# Maximum shift of a host atom and density of states near the Fermi level of selected point defects in crystals that contain silver

Using VASP at the PBE level, the maximum shift of a host atom and density of states near the Fermi level were obtained for 17 point defects in crystals that contain silver. They are listed below.

<table>
<tr><th>crystal</th><th>crystal structure</th><th>defect</th><th>max. shift of a host atom (Å)</th><th>DOS within 0.4 eV of the Fermi level (states/eV per atom)</th></tr>
<tr><td>AgAuPd6Sn4</td><td>P-3m1</td><td>Sn vacancy (next to 3 Ag and 8 Pd), cell of 35 atoms</td><td>0.77</td><td>0.43</td></tr>
<tr><td>Ag3As</td><td>P6_3/mmc</td><td>Ag interstitial, cell of 25 atoms</td><td>0.73</td><td>0.28</td></tr>
<tr><td>Ag5Pb2O6</td><td>P-31m</td><td>H interstitial, cell of 27 atoms</td><td>0.71</td><td>0.15</td></tr>
<tr><td>InAgAu3</td><td>P3m1</td><td>Au vacancy (next to 3 Ag, 6 Au and 2 In), cell of 29 atoms</td><td>0.52</td><td>0.38</td></tr>
<tr><td>AgSe</td><td>zinc blende</td><td>Ag-on-Se antisite, cell of 32 atoms</td><td>0.35</td><td>0.77</td></tr>
<tr><td>AgInTe2</td><td>R3m</td><td>In vacancy, cell of 27 atoms</td><td>0.34</td><td>0.35</td></tr>
<tr><td>Ag3Sb</td><td>Pmm2</td><td>Sb vacancy, cell of 31 atoms</td><td>0.34</td><td>0.33</td></tr>
<tr><td>VAlAg2O4</td><td>P-3m1</td><td>O interstitial, cell of 33 atoms</td><td>0.32</td><td>0.23</td></tr>
<tr><td>AgSbTe2</td><td>R-3m</td><td>Te vacancy, cell of 27 atoms</td><td>0.29</td><td>0.28</td></tr>
<tr><td>MgAlAg2</td><td>Heusler</td><td>Ag vacancy, cell of 31 atoms</td><td>0.20</td><td>0.25</td></tr>
<tr><td>Lu2AgIrBi2</td><td>R3m</td><td>Bi vacancy (4-fold site), cell of 23 atoms</td><td>0.17</td><td>0.29</td></tr>
<tr><td>Al3NiAg2</td><td>P4/mmm</td><td>H interstitial, cell of 25 atoms</td><td>0.13</td><td>0.30</td></tr>
<tr><td>In2Ag4SnSb</td><td>Pmm2</td><td>Sb-on-Sn antisite, cell of 32 atoms</td><td>0.11</td><td>0.37</td></tr>
<tr><td>Al2CuAg2</td><td>Immm</td><td>Cu-on-Al antisite, cell of 35 atoms</td><td>0.10</td><td>0.30</td></tr>
<tr><td>AlAg3</td><td>Cu3Au type</td><td>Ag vacancy, cell of 31 atoms</td><td>0.08</td><td>0.33</td></tr>
<tr><td>Hf2CdAg</td><td>P4mm</td><td>Ag-on-Hf antisite (next to 4 Ag and 8 Hf), −1.5% biaxial strain in the (001) plane, cell of 32 atoms</td><td>0.05</td><td>0.51</td></tr>
<tr><td>AlAg</td><td>R-3m</td><td>Ag vacancy, cell of 31 atoms</td><td>0.05</td><td>0.35</td></tr>
</table>

For the 6 crystals that contain aluminium, the mean maximum shift of a host atom is 0.15 Å. The remaining crystals give 0.40 Å. The density of states near the Fermi level does not follow the maximum shift of a host atom in any evident way in these data.